For 6 crystals of space group Amm2, we calculated the maximum zone-centre phonon frequency without LO shift, formation energy and isotopically pure lattice thermal conductivity at 300 K with r2SCAN, using the unnamed plane-wave code. The results are given below.

| crystal | max. phonon at Γ, no LO shift (cm⁻¹) | formation energy (eV/atom) | lattice thermal conductivity at 300 K, single isotopes (W/(m K)) |
|---|---|---|---|
| In4Sb3As | 193.9 | -0.261 | 11.4 |
| In4SbAs3 | 211.5 | -0.328 | 13.5 |
| Al4Sb3As | 355.6 | -0.330 | 43.4 |
| Al2In2BiAs3 | 339.4 | -0.336 | 11.0 |
| Al2In2SbAs3 | 342.2 | -0.411 | 17.9 |
| AlGa2InP4 | 416.4 | -0.522 | 37.9 |

The formation energy mostly decreases as the maximum zone-centre phonon frequency without LO shift increases. Compared with Al2In2BiAs3, Al4Sb3As has a higher maximum zone-centre phonon frequency without LO shift (355.6 cm⁻¹ against 339.4 cm⁻¹) but a higher formation energy (-0.330 eV/atom against -0.336 eV/atom), contrary to the trend. The highest formation energy in the set belongs to In4Sb3As, at -0.261 eV/atom, while AlGa2InP4 has the lowest formation energy, at -0.522 eV/atom.